The table below gives the distance to the site's neighbours, substitution energy and change in volume per atom for 10 silver-doped crystals. All values were obtained from MACE-MPA-0 calculations carried out in MACE 0.3.16.

| crystal | crystal structure | defect | mean distance to neighbours (Å) | substitution energy (eV) | change in volume (%) |
|---|---|---|---|---|---|
| SiO2 | P4_2/mnm | Ag-doped, cell of 24 atoms | 2.01 | 10.293 | 5.132 |
| Al3NiPtRh | Amm2 | Ag-doped, cell of 24 atoms | 2.70 | 1.312 | 2.328 |
| Fe | bcc | Ag-doped, cell of 32 atoms | 2.57 | 1.708 | 1.332 |
| CaPdBr6 | R-3 | Ag-doped, cell of 32 atoms | 2.71 | 1.110 | 1.324 |
| Hf2CuAuSi4 | P-4m2 | Ag-doped, cell of 32 atoms | 2.68 | 0.793 | 1.192 |
| Cu3Pd | Cu3Au type | Ag-doped, cell of 32 atoms | 2.66 | 0.743 | 0.610 |
| Ta3Ru | P4/mmm | Ag-doped, cell of 32 atoms | 2.83 | 2.357 | 0.493 |
| Cd3Hg3Te4Se2 | Cm | Ag-doped, cell of 24 atoms | 2.77 | 0.094 | -1.005 |
| BeCdGe2P4 | I-4 | Ag-doped, cell of 40 atoms | 2.46 | 0.292 | -1.020 |
| In | bcc | Ag-doped, cell of 32 atoms | 3.11 | 0.212 | -1.135 |

The substitution energy and the change in volume per atom are positively correlated: where the substitution energy is higher, the change in volume per atom is usually larger too. For Ag-doped Ta3Ru and Ag-doped CaPdBr6 the trend is reversed: Ag-doped Ta3Ru has the higher substitution energy of the two (2.357 eV against 1.110 eV), while its change in volume per atom is smaller (0.493 % against 1.324 %).

All defects considered are neutral, with energies given for atoms exchanged with the pure elements.